### Calculated mean nearest-neighbour distance and surface energy for films with (111) faces

The table lists the mean nearest-neighbour distance and surface energy of 8 films with (111) faces, calculated with PET-OMat-S in UPET 0.3.1.

\begin{tabular}{lrrrr}
\hline
crystal & crystal structure & film & mean nearest-neighbour distance (Å) & surface energy (J/m²) \\
\hline
Au(111) & fcc & 7.2 Å & 2.94 & 0.7 \\
Ag3Pd(111) & Cu3Au type & 7.1 Å & 2.85 & 0.9 \\
Nb(111) & bcc & 9.4 Å & 2.72 & 2.3 \\
Ta(111) & bcc & 4.7 Å & 2.62 & 2.7 \\
NiW3(111) & Cu3Au type & 4.5 Å & 2.62 & 2.7 \\
Al2Pt(111) & antifluorite & 10.2 Å & 2.54 & 1.1 \\
Fe(111) & fcc & 11.8 Å & 2.44 & 2.5 \\
Ag2O(111) & Pn-3m & 10.9 Å & 2.08 & 0.5 \\
\hline
\end{tabular}

Here the mean nearest-neighbour distance does not follow the surface energy in any obvious way.